Effective electron mass and band gap across sheets that contain tellurium, as calculated

Using r2SCAN+D3(BJ) as implemented in VASP 6.6.1, we computed the effective electron mass and band gap of 6 sheets that contain tellurium, and the table shows them side by side. These calculations start from structures that had already been relaxed with PBE+D3(BJ).

| crystal | form | electron mass (mₑ) | band gap (eV) |
|---|---|---|---|
| As2Te3 | 3 layers | 0.09 | 0.60 |
| Bi2Te3 | 3 layers | 0.10 | 0.65 |
| Bi2Sb4Te3Se6 | 2 layers | 0.11 | 0.75 |
| InTe | 3 layers | 0.31 | 1.01 |
| BiTeCl | 2 layers | 0.18 | 1.33 |
| AlGaIn2Te2Se2 | single layer | 0.22 | 1.60 |

As2Te3 has the smallest band gap in the set, 0.60 eV, while that of AlGaIn2Te2Se2 is the largest, at 1.60 eV. Where the band gap is larger, the effective electron mass is usually larger too. The rule does not hold for every pair. BiTeCl has a larger band gap than InTe (1.33 eV against 1.01 eV), yet a smaller effective electron mass (0.18 mₑ against 0.31 mₑ).